Calculated ionisation energy, electron affinity and minimum direct gap of films with (100) faces

Using CP2K 2026.2 with rev-vdW-DF2, ionisation energy, electron affinity and minimum direct gap were computed for 18 films with (100) faces, and these values make up the table below. All geometries come from an earlier relaxation with PBEsol.

<table>
<tr><th>crystal</th><th>crystal structure</th><th>film</th><th>ionisation energy (eV)</th><th>electron affinity (eV)</th><th>minimum direct gap (eV)</th></tr>
<tr><td>BaSrCu2O3(100)</td><td>–</td><td>13 Å, Sr at the surface</td><td>4.11</td><td>2.48</td><td>1.9</td></tr>
<tr><td>SiGe(100)</td><td>Iba2</td><td>6.8 Å, H-capped</td><td>4.39</td><td>3.79</td><td>0.9</td></tr>
<tr><td>BaAl2Te4(100)</td><td>I422</td><td>12.7 Å</td><td>5.45</td><td>3.68</td><td>1.8</td></tr>
<tr><td>LiBiTeSe(100)</td><td>Pmn2_1</td><td>8.9 Å</td><td>5.00</td><td>4.33</td><td>0.7</td></tr>
<tr><td>BaCu2S2(100)</td><td>I4/mmm</td><td>7.7 Å</td><td>3.92</td><td>3.50</td><td>0.4</td></tr>
<tr><td>HfO2(100)</td><td>P4_2/nmc</td><td>8.9 Å</td><td>5.38</td><td>2.12</td><td>3.3</td></tr>
<tr><td>Cd5TeSe2S2(100)</td><td>Imm2</td><td>8.6 Å</td><td>5.82</td><td>4.32</td><td>1.5</td></tr>
<tr><td>Ba2Cu2O3(100)</td><td>–</td><td>13 Å, Ba at the surface</td><td>3.73</td><td>1.99</td><td>2.0</td></tr>
<tr><td>Cu2GeTe3(100)</td><td>Imm2</td><td>4.3 Å</td><td>4.56</td><td>4.08</td><td>0.5</td></tr>
<tr><td>BaCaCu2O3(100)</td><td>–</td><td>13 Å, Ca at the surface</td><td>4.33</td><td>2.75</td><td>1.8</td></tr>
<tr><td>ZnCd2SeS2(100)</td><td>I-4m2</td><td>8.1 Å</td><td>5.82</td><td>4.31</td><td>1.5</td></tr>
<tr><td>BaCu2PbO3(100)</td><td>–</td><td>13 Å, Pb at the surface</td><td>4.61</td><td>3.56</td><td>1.1</td></tr>
<tr><td>MgScSe2I(100)</td><td>I-4m2</td><td>4.3 Å</td><td>5.30</td><td>3.62</td><td>1.9</td></tr>
<tr><td>ZrHfO4(100)</td><td>Pmmn</td><td>3.6 Å</td><td>6.44</td><td>2.81</td><td>3.7</td></tr>
<tr><td>ZnSb2O6(100)</td><td>P4_2/mnm</td><td>4.7 Å</td><td>8.12</td><td>6.54</td><td>1.6</td></tr>
<tr><td>GaInS2(100)</td><td>Pmn2_1</td><td>3.8 Å</td><td>5.63</td><td>4.44</td><td>1.3</td></tr>
<tr><td>CsCSN(100)</td><td>Pnma</td><td>4.0 Å</td><td>5.67</td><td>1.76</td><td>3.9</td></tr>
<tr><td>PbBrF(100)</td><td>P4/nmm</td><td>6.2 Å</td><td>5.93</td><td>3.37</td><td>2.8</td></tr>
</table>

The minimum direct gap ranges from 0.4 eV for BaCu2S2(100) up to 3.9 eV for CsCSN(100). As a rule, though not without exceptions, a larger minimum direct gap goes with a smaller electron affinity in this table. Compare ZnSb2O6(100) with BaCu2S2(100). With 1.6 eV against 0.4 eV, ZnSb2O6(100) has the larger minimum direct gap, and still its electron affinity is larger: 6.54 eV against 3.50 eV. GaInS2(100) and Cu2GeTe3(100) do not follow the tendency either. Here GaInS2(100) has the larger minimum direct gap, at 1.3 eV against 0.5 eV for Cu2GeTe3(100), while its electron affinity is larger, with 4.44 eV against 4.08 eV.